### Computed surface energy, mean nearest-neighbour distance and work function in films that contain silicon

The following table gives the surface energy, mean nearest-neighbour distance and work function of 8 films that contain silicon. Every value in it was calculated with PBEsol in GPAW.

```
crystal	crystal structure	film	surface energy (J/m²)	mean nearest-neighbour distance (Å)	work function (eV)
CoSi2(111)	fluorite	15.4 Å	1.7	2.2943	5.139
Si3GeC2(100)	I-4m2	4.9 Å	1.5	1.9544	4.963
NbInSi2(11-20)	R3m	6.9 Å	1.1	2.5478	4.560
SrSi2(001)	P4_132	8.1 Å	1.0	2.6269	3.621
PtSi(010)	Pnma	5.4 Å	1.7	2.3826	4.876
CrSi2(0001)	P6_222	6.3 Å	2.2	2.4034	4.321
W3Si5Ge(100)	Fmm2	4.6 Å	2.4	2.5446	4.645
SiC(100)	Ama2	4.3 Å	0.7	1.7389	4.844
```

At one end of the range in work function stands CoSi2(111) with 5.139 eV, at the other SrSi2(001) with 3.621 eV. If I compare two crystals from the table, the one with the larger work function more often than not has the smaller mean nearest-neighbour distance. Compare CoSi2(111) and SiC(100). The work function is 5.139 eV for CoSi2(111) and 4.844 eV for SiC(100), the mean nearest-neighbour distance 2.2943 Å and 1.7389 Å. Here the crystal with the larger work function has the larger mean nearest-neighbour distance, contrary to the trend. I would single out PtSi(010) and SiC(100): close in work function (4.876 eV, 4.844 eV), clearly apart in mean nearest-neighbour distance (2.3826 Å, 1.7389 Å).